Calculated volume per atom, formation energy and maximum atomic spin moment of crystals of space group P6_3/mmc

Calculations with PBEsol in VASP give the volume per atom, formation energy and maximum atomic spin moment listed below for 8 crystals of space group P6_3/mmc.

| crystal | volume per atom (Å³) | formation energy (eV/atom) | max. spin moment of an atom (μB) |
|---|---|---|---|
| NiAuO2 | 11.2 | -0.63 | 0.65 |
| CrCoSi | 11.1 | -0.36 | 1.34 |
| MnCoGe | 11.7 | -0.23 | 2.49 |
| EuTl2 | 28.5 | -0.39 | 6.62 |
| TiCd2 | 19.4 | 0.14 | 1.02 |
| CsNiCl3 | 25.5 | -1.26 | 1.41 |
| Be2Fe | 8.3 | -0.28 | 1.82 |
| LiTi2 | 15.7 | 0.43 | 0.46 |

Of all crystals listed, EuTl2 has the largest volume per atom (28.5 Å³), while Be2Fe has the smallest (8.3 Å³). There is no clear tendency linking the maximum atomic spin moment to the volume per atom here.